## Change in volume per atom, maximum gap near the Fermi level and distance to the site's neighbours for point defects in crystals that contain silicon

Here are change in volume per atom, maximum gap near the Fermi level and distance to the site's neighbours for 9 point defects in crystals that contain silicon. The calculations used r2SCAN and were carried out in VASP.

| crystal | crystal structure | defect | change in volume (%) | max. gap near the Fermi level (eV) | mean distance to neighbours (Å) |
|---|---|---|---|---|---|
| KAlSiO4 | P6_3 | 12.5% N | 2.3 | 3.9 | 1.76 |
| SiO2 | P4_2/mnm | B-doped, cell of 24 atoms | 1.4 | 6.1 | 1.92 |
| Si6SnC7 | R3m | 16.7% Ga | 2.5 | 0.7 | 2.02 |
| SiC | R3m | 14.3% Sb | 7.6 | 1.0 | 2.18 |
| Si3Ge | P-6m2 | 1.85% P | −0.1 | 0.5 | 2.38 |
| Si7Ge | P-43m | Ga-doped, cell of 32 atoms | 0.1 | 0.6 | 2.39 |
| SiGe | Cm | P-doped, cell of 36 atoms | −0.5 | 0.6 | 2.39 |
| Si7Sn | P-4m2 | Ga-doped, cell of 32 atoms | 0.4 | 0.3 | 2.40 |
| CdSiAs2 | I-42d | Zn-doped, cell of 32 atoms | −1.3 | 1.1 | 2.52 |

The distances to the site's neighbours mostly run against the changes in volume per atom. A crystal with a larger change in volume per atom usually has a smaller distance to the site's neighbours. Compare SiC with 14.3% Sb with KAlSiO4 with 12.5% N. The change in volume per atom of SiC with 14.3% Sb, 7.6 %, is larger than the 2.3 % of KAlSiO4 with 12.5% N. The distance to the site's neighbours of SiC with 14.3% Sb, 2.18 Å, is larger than the 1.76 Å of KAlSiO4 with 12.5% N. This goes against the tendency. A further case runs against the tendency. For Ga-doped Si7Sn, the change in volume per atom is 0.4 %, and for Si3Ge with 1.85% P it is −0.1 %. The distance to the site's neighbours of Ga-doped Si7Sn is larger, at 2.40 Å compared to 2.38 Å for Si3Ge with 1.85% P. The change in volume per atom ranges from −1.3 % for Zn-doped CdSiAs2 to 7.6 % for SiC with 14.3% Sb. For the 3 crystals that contain germanium, the change in volume per atom averages −0.2 %. For all others it averages 2.1 %.